We consider 8 crystals of the NiAs type. Their density of states near the Fermi level, Fermi velocity and lattice parameter a were computed in CP2K at the optB88-vdW level and are listed below.

| crystal | DOS within 0.2 eV of the Fermi level (states/eV per atom) | mean Fermi velocity (×10⁵ m/s) | a (Å) |
|---|---|---|---|
| TaN | 0.264 | 4.7 | 2.911 |
| MoC | 0.369 | 4.2 | 2.962 |
| AuSi | 0.374 | 9.0 | 3.926 |
| GaP | 0.411 | 7.3 | 3.643 |
| PdGe | 0.428 | 8.0 | 3.742 |
| TcN | 0.651 | 5.3 | 2.813 |
| NbS | 0.707 | 5.0 | 3.300 |
| MoN | 0.884 | 3.3 | 2.927 |

The Fermi velocity and the lattice parameter a tend to rise together. Where the Fermi velocity is higher, the lattice parameter a is mostly larger too. TcN is an exception. Its Fermi velocity is higher than that of MoC (5.3 ×10⁵ m/s against 4.2 ×10⁵ m/s). Yet its lattice parameter a, 2.813 Å, is smaller than that of MoC, 2.962 Å.

Among these crystals, the lattice parameter a of AuSi is largest, namely 3.926 Å. That of TcN is smallest, namely 2.813 Å. The 3 crystals that contain nitrogen have a mean lattice parameter a of 2.884 Å. For the others, the mean is 3.515 Å.